Calculations with r2SCAN, run in the unnamed plane-wave code, provide the volume per atom and lattice parameter c of the 6 crystals of space group P-62m that contain gold in the table below.

| crystal | volume per atom (Å³) | c (Å) |
|---|---|---|
| YMgAu | 22.171 | 4.4176 |
| ZnGaAu | 16.741 | 3.3384 |
| LaInAu | 25.439 | 4.3040 |
| AlAu5 | 17.021 | 4.6577 |
| MgGaAu | 17.422 | 3.1036 |
| Zn5Au | 14.508 | 4.3804 |

The smallest volume per atom belongs to Zn5Au (14.508 Å³), the largest volume per atom to LaInAu (25.439 Å³). In this table, the volume per atom and the lattice parameter c show no clear relation. ZnGaAu and AlAu5 have nearly the same volume per atom (16.741 Å³ and 17.021 Å³) but clearly different lattice parameters c (3.3384 Å and 4.6577 Å).